None of the numbers in this table were measured. They are the mean nearest-neighbour distance and work function of 13 films with (110) faces, computed with PBE in GPAW 26.7.0.

```
crystal,crystal structure,film,mean nearest-neighbour distance (Å),work function (eV)
Ca(110),fcc,9.8 Å,3.86,2.83
In(110),bcc,16.2 Å,3.29,3.91
LuPtBi(110),half-Heusler,9.4 Å,2.80,3.68
Ti2Cu5Au3(110),–,"10 Å, Ti at the surface",2.67,3.98
MnGa(110),P4/mmm,9.6 Å,2.63,4.53
TaNbGa6(110),Cmme,4.6 Å,2.60,4.22
Al2Cu(110),–,"8 Å, Al at the surface",2.52,4.62
Li3Al2Fe3(110),–,"8 Å, Li at the surface",2.52,3.42
FeNi(110),–,"9 Å, Fe at the surface",2.49,4.59
AlNi(110),–,"14 Å, Al at the surface",2.48,4.76
GaCo(110),CsCl type,8.2 Å,2.46,4.83
Fe(110),bcc,16.0 Å,2.46,4.79
CoN(110),zinc blende,9.0 Å,1.80,5.04
```

- Of all the crystals in the table, CoN(110) has the largest work function, at 5.04 eV, and Ca(110) has the smallest, at 2.83 eV.
- Crystals with a larger mean nearest-neighbour distance tend to have a smaller work function.
- Compare Ti2Cu5Au3(110) and Li3Al2Fe3(110): the mean nearest-neighbour distance is larger for Ti2Cu5Au3(110) (2.67 Å, against 2.52 Å), while the work function is larger (3.98 eV, against 3.42 eV).
- Li3Al2Fe3(110) and FeNi(110) are a near match in mean nearest-neighbour distance (2.52 Å and 2.49 Å) but not in work function, which is 3.42 eV for Li3Al2Fe3(110) and 4.59 eV for FeNi(110).